For 9 crystals of three elements we calculated effective hole mass, effective electron mass and density with rVV10, using the unnamed code, and collected the results in the table.

```
crystal	structure	hole mass (mₑ)	electron mass (mₑ)	density (g/cm³)
SrPb3O4	I4mm	1.6	0.5	8.065
Pb2SeS	Amm2	0.2	0.1	7.669
BiTeF	P6_3mc	0.4	0.3	7.073
GeSn3O4	P4mm	1.7	0.3	5.751
PtSnS4	P2/m	0.5	0.5	5.743
PdSiS3	C2/m	1.3	0.5	3.612
H2Se6C7	P-1	1.2	2.3	3.580
MgSnS2	P4/nmm	1.2	0.5	3.211
SiPS3	Pc	1.3	0.6	2.218
```

The density ranges from 2.218 g/cm³ for SiPS3 up to 8.065 g/cm³ for SrPb3O4. The effective electron mass and the density tend to move in opposite directions: a larger effective electron mass usually comes with a lower density. The tendency does not hold for SrPb3O4 and GeSn3O4. The effective electron mass of SrPb3O4 is larger, at 0.5 mₑ against 0.3 mₑ, but its density is higher: 8.065 g/cm³ against 5.751 g/cm³.